**Calculated density and lattice parameter a of crystals of space group Pmm2 that contain ruthenium**

Here you find 11 crystals of space group Pmm2 that contain ruthenium with their density and lattice parameter a, each calculated with SevenNet-0 in SevenNet.

```
crystal,density (g/cm³),a (Å)
ZrRuPb2O6,8.20,4.12
Al5CoNi2Ru,5.14,4.03
Ba2TiRuO6,6.47,4.03
TiRuPb2O6,8.54,3.95
Al6Ni3Rh2Ru,6.91,3.06
RuW2MoC4,12.15,2.93
Cr2RuMoN4,8.02,2.78
RhRu11,11.96,2.77
Ru11Mo,11.80,2.76
IrRu3,14.55,2.76
CoRu11,11.75,2.74
```

ZrRuPb2O6 has the largest lattice parameter a in the table, 4.12 Å, and CoRu11 has the smallest, 2.74 Å. Sort the table by lattice parameter a, and the density mostly decreases along it.

RuW2MoC4 and CoRu11 go against the tendency. The lattice parameter a of RuW2MoC4 is larger (2.93 Å, compared with 2.74 Å), and still its density is higher: 12.15 g/cm³ compared with 11.75 g/cm³. Split the table into the 3 crystals that contain oxygen and the rest. The mean lattice parameter a is 4.03 Å in the first group and 2.98 Å in the second. Cr2RuMoN4 (2.78 Å) and IrRu3 (2.76 Å) hardly differ in lattice parameter a. Their density values, 8.02 g/cm³ and 14.55 g/cm³, differ clearly.